Computed volume per atom, degree of spin polarisation near the Fermi level and maximum atomic spin moment for crystals that contain copper

This table collects r2SCAN results for the volume per atom, degree of spin polarisation near the Fermi level and maximum atomic spin moment of 7 crystals that contain copper. I performed the calculations with the unnamed plane-wave code.

| crystal | structure | volume per atom (Å³) | degree of spin polarisation (%) | max. spin moment of an atom (μB) |
|---|---|---|---|---|
| CuSiO3 | Imm2 | 8.6 | 99.65 | 0.623 |
| CoCu | Amm2 | 11.2 | 53.43 | 1.942 |
| SrEuCuO4 | I4mm | 12.6 | 75.83 | 6.158 |
| Ni2CuIr3 | P3m1 | 12.9 | 9.59 | 0.925 |
| Cu2PtRh | P4/mmm | 13.1 | 66.78 | 0.941 |
| TiCu | CsCl type | 14.4 | 16.27 | 0.669 |
| Nb2CoCu | P4/mmm | 14.9 | 5.90 | 1.763 |

A larger volume per atom mostly goes along with a lower degree of spin polarisation near the Fermi level in this set. An exception is found for SrEuCuO4 and CoCu: the volume per atom of SrEuCuO4 is larger (12.6 Å³ against 11.2 Å³), yet its degree of spin polarisation near the Fermi level is higher (75.83 % against 53.43 %). A nearly identical volume per atom (12.9 Å³ for Ni2CuIr3, 13.1 Å³ for Cu2PtRh) does not imply a similar degree of spin polarisation near the Fermi level: the values are 9.59 % and 66.78 %.